Data set: density of states near the Fermi level and outward shift of the neighbours of point defects in crystals that contain aluminium

The table below covers 11 point defects in crystals that contain aluminium and gives the density of states near the Fermi level and outward shift of the neighbours of each. r2SCAN calculations in VASP supply every value.

| crystal | crystal structure | defect | DOS within 0.4 eV of the Fermi level (states/eV per atom) | mean outward shift of neighbours (Å) |
|---|---|---|---|---|
| LaAl3Pd2 | P6/mmm | Pd-on-Al antisite, cell of 36 atoms | 0.49 | 0.021 |
| TiTa3Al2C2 | P3m1 | Al-on-Ta antisite (site 1 of 3), cell of 32 atoms | 0.32 | 0.002 |
| Al5Mo | P6_322 | Al vacancy (site 3 of 3), cell of 35 atoms | 0.27 | −0.019 |
| TiAl3 | I4/mmm | Al vacancy (site 2 of 2), cell of 35 atoms | 0.48 | −0.021 |
| Al6CuPt2 | P-3m1 | Pt-on-Al antisite (next to 6 Al, 3 Cu and 1 Pt), cell of 36 atoms | 0.34 | −0.022 |
| Ti2TaNbAl12 | Pmmm | Al vacancy (site 6 of 6), cell of 31 atoms | 0.42 | −0.036 |
| Al5CuW2 | P4/mmm | W vacancy (next to 8 Al and 4 Cu), cell of 31 atoms | 0.19 | −0.038 |
| AlCu | C2/m | Al vacancy (next to 6 Al and 6 Cu), cell of 29 atoms | 0.22 | −0.050 |
| AlGaAsN | P3m1 | Al-on-Ga antisite (4-fold site), cell of 32 atoms | 0.07 | −0.069 |
| SrAl4 | I4/mmm | Al vacancy (4-fold site), cell of 44 atoms | 0.28 | −0.101 |
| Al3InC3 | P-6m2 | Al-on-In antisite, cell of 28 atoms | 0.17 | −0.211 |

As a rule, though not without exceptions, the density of states near the Fermi level is higher where the outward shift of the neighbours is larger. Compare the Al vacancy in Al5Mo with the Al vacancy in Ti2TaNbAl12: the Al vacancy in Al5Mo has a larger outward shift of the neighbours (−0.019 Å against −0.036 Å), and still its density of states near the Fermi level is lower (0.27 states/eV per atom against 0.42 states/eV per atom). The W vacancy in Al5CuW2 also breaks the tendency: its outward shift of the neighbours of −0.038 Å is larger than the −0.101 Å of the Al vacancy in SrAl4, yet its density of states near the Fermi level of 0.19 states/eV per atom is lower than the 0.28 states/eV per atom of the Al vacancy in SrAl4. The mean density of states near the Fermi level is 0.41 states/eV per atom among the 3 crystals that contain titanium and 0.25 states/eV per atom among the others.